**The density, mean nearest-neighbour distance and minimum direct gap of crystals that contain tellurium**

For 15 crystals that contain tellurium we compute the density, mean nearest-neighbour distance and minimum direct gap with optPBE-vdW, using VASP 6.6.1, and collect the results in the table below. The mean atomic mass does not come from the calculations. It follows directly from the formula.

| crystal | density (g/cm³) | mean nearest-neighbour distance (Å) | mean atomic mass (u) | minimum direct gap (eV) |
|---|---|---|---|---|
| Sb2TeSe2 (R3m) | 5.77 | 2.96 | 106 | 0.4 |
| ScGe2SbTe5 (P3m1) | 5.76 | 2.96 | 106 | 0.5 |
| ZnCdTe2 (P3m1) | 5.41 | 2.74 | 108 | 0.5 |
| ScGe2BiTe5 (R3m) | 5.97 | 2.93 | 115 | 0.6 |
| GeBi2Te4 (R-3m) | 6.95 | 3.08 | 143 | 0.7 |
| ScGe2BiTe5 (P3m1) | 6.17 | 2.98 | 115 | 0.7 |
| Pb3Te2Se (P-3m1) | 7.77 | 3.22 | 159 | 0.8 |
| Sc3AgAs2Te2 (P-4m2) | 4.59 | 2.71 | 81 | 1.0 |
| AlAgTe2 (I-42d) | 5.09 | 2.71 | 98 | 1.0 |
| NaZn2AlTe4 (I-42m) | 4.42 | 2.71 | 86 | 1.1 |
| Sc2TeSe2 (R3m) | 4.66 | 2.76 | 75 | 1.1 |
| MgZnTe2 (P3m1) | 4.44 | 2.73 | 86 | 1.2 |
| Y3AgAs2Te2 (P-4m2) | 5.02 | 2.83 | 97 | 1.2 |
| Te2C (P4_2/mnm) | 3.79 | 1.93 | 89 | 1.6 |
| ZnBeTe2 (P3m1) | 5.18 | 2.53 | 82 | 1.7 |

As a rule, though not without exception, the crystals with the higher density also show the larger mean nearest-neighbour distance. ZnBeTe2 and MgZnTe2 depart from the trend. With a density of 5.18 g/cm³, ZnBeTe2 exceeds MgZnTe2 (4.44 g/cm³), yet the mean nearest-neighbour distance of ZnBeTe2, 2.53 Å, is smaller than that of MgZnTe2, 2.73 Å. The density spans a range from 3.79 g/cm³ for Te2C to 7.77 g/cm³ for Pb3Te2Se.